Listed below are 9 crystals that contain phosphorus together with their shear modulus, Debye temperature, minimum optical phonon frequency and elastic constant C33. These values were obtained from PBE calculations in VASP.

| crystal | shear modulus (GPa) | elastic Debye temperature (K) | min. optical phonon at Γ (cm⁻¹) | C33 (GPa) |
|---|---|---|---|---|
| TaNbP2 (P-6m2) | 120 | 487 | 183 | 407.1 |
| GaBP2 (P3m1) | 79 | 602 | 120 | 291.5 |
| AlBP2 (P3m1) | 71 | 687 | 129 | 291.3 |
| Al3P2N (P3m1) | 48 | 563 | 93 | 226.2 |
| InBSbP (R3m) | 44 | 343 | 65 | 169.6 |
| Ga3As2P (P3m1) | 44 | 354 | 59 | 139.8 |
| Al4AsP3 (P-4m2) | 45 | 491 | 96 | 119.2 |
| Ga4SbAsP2 (P-42m) | 41 | 338 | 71 | 101.6 |
| SrIn2SbP (P6_3mc) | 24 | 231 | 28 | 73.6 |

As a rule, though not without exceptions, the crystals with the higher shear modulus are also those with the higher elastic constant C33. One exception is Al4AsP3, compared with InBSbP. Although the shear modulus of Al4AsP3 is higher (45 GPa against 44 GPa), its elastic constant C33 (119.2 GPa) is lower than that of InBSbP (169.6 GPa). For the 3 crystals in the table that contain antimony, the mean shear modulus amounts to 36 GPa. The remaining crystals average 68 GPa. At 120 GPa, the shear modulus of TaNbP2 is the highest in this set. That of SrIn2SbP, at 24 GPa, is the lowest.